Table: formation energy, density, mean nearest-neighbour distance and band gap for crystals that contain bismuth

The following table gives the formation energy, density, mean nearest-neighbour distance and band gap of 16 crystals that contain bismuth. Every value in it was calculated with PBE+D3(BJ) in GPAW 26.7.0.

| crystal | structure | formation energy (eV/atom) | density (g/cm³) | mean nearest-neighbour distance (Å) | band gap (eV) |
|---|---|---|---|---|---|
| AlBiO3 | R3c | -2.141 | 8.448 | 1.9805 | 2.87 |
| VBiSe2S2 | Pm | -0.477 | 5.995 | 2.4557 | 0.00 |
| LiBiSCl2 | Cmcm | -1.234 | 4.957 | 2.5344 | 2.40 |
| Hg3Bi2S2Cl8 | C2/m | -0.862 | 5.660 | 2.6044 | 2.97 |
| AuBiSbCl | P3m1 | 0.002 | 9.261 | 2.6586 | 0.00 |
| AuBiSe2 | P3m1 | 0.038 | 8.135 | 2.7202 | 0.00 |
| Bi2PICl2 | Pmn2_1 | -0.602 | 5.822 | 2.7477 | 0.96 |
| Sc3BiTe5Se | Cm | -0.900 | 6.251 | 2.8095 | 0.45 |
| BiAsTe | P3m1 | -0.041 | 7.919 | 2.8989 | 0.00 |
| Bi4Te3Se2S | Pm | -0.293 | 7.714 | 2.9145 | 0.52 |
| NbBiTe4 | P-6m2 | -0.153 | 8.075 | 2.9640 | 0.00 |
| BiSb3I12 | R3 | -0.714 | 5.331 | 3.0298 | 2.03 |
| Bi8TeSe3 | P3m1 | -0.149 | 9.100 | 3.0324 | 0.00 |
| BiSbTe | P3m1 | -0.087 | 7.859 | 3.0340 | 0.00 |
| BiSbI6 | R3 | -0.743 | 5.491 | 3.0415 | 2.13 |
| Bi3SbI12 | R3 | -0.773 | 5.646 | 3.0656 | 2.15 |

- On the whole, crystals with a larger band gap have a lower formation energy, though the rule is not strict.
- Compare BiSb3I12 and Sc3BiTe5Se. The band gap is 2.03 eV for BiSb3I12 and 0.45 eV for Sc3BiTe5Se, the formation energy -0.714 eV/atom and -0.900 eV/atom. Here the crystal with the larger band gap has the higher formation energy, contrary to the trend.
- Another exception I want to point out is Hg3Bi2S2Cl8 against LiBiSCl2: Hg3Bi2S2Cl8 has the larger band gap (2.97 eV versus 2.40 eV), but its formation energy of -0.862 eV/atom is higher than the -1.234 eV/atom of LiBiSCl2.
- The mean band gap is 0.16 eV for the 6 crystals that contain tellurium and 1.55 eV for all others.